Here are the density of states near the Fermi level and substitution energy for 12 point defects in crystals that contain niobium. All values were calculated with r2SCAN, using VASP.

```
crystal  crystal structure                      defect  DOS within 0.4 eV of the Fermi level (states/eV per atom)  substitution energy (eV)
Nb3In                Pm-3n  Pb-doped, cell of 32 atoms                                                      1.233                       0.3
NbWMo                 P3m1  Ti-doped, cell of 27 atoms                                                      0.521                       0.0
NbMoAs2              P-3m1  Sn-doped, cell of 32 atoms                                                      0.465                       1.6
NbH                 I4/mmm  Sb-doped, cell of 32 atoms                                                      0.464                       1.5
NbMoN2               P-6m2   W-doped, cell of 32 atoms                                                      0.421                       2.0
TaNbC2                R-3m  Mn-doped, cell of 28 atoms                                                      0.343                       2.0
TiNbAlC              P-6m2  Cd-doped, cell of 32 atoms                                                      0.330                       1.2
NbSiC2                P3m1  Sb-doped, cell of 32 atoms                                                      0.329                       3.6
Nb2PC             P6_3/mmc  Ta-doped, cell of 32 atoms                                                      0.328                       0.1
HfNb3C4               R-3m  Ti-doped, cell of 32 atoms                                                      0.319                       0.4
Ta3NbC4               Cmmm  Pb-doped, cell of 32 atoms                                                      0.318                       8.0
NbAlCo2            Heusler  Ge-doped, cell of 32 atoms                                                      0.198                       0.6
```

Comparing the density of states near the Fermi level with the substitution energy, there is no clear relation between them for this set of crystals. The density of states near the Fermi level ranges from 0.198 states/eV per atom for Ge-doped NbAlCo2 to 1.233 states/eV per atom for Pb-doped Nb3In. For these energies, the defects are taken as neutral, and any atoms added or removed are exchanged with the pure elements.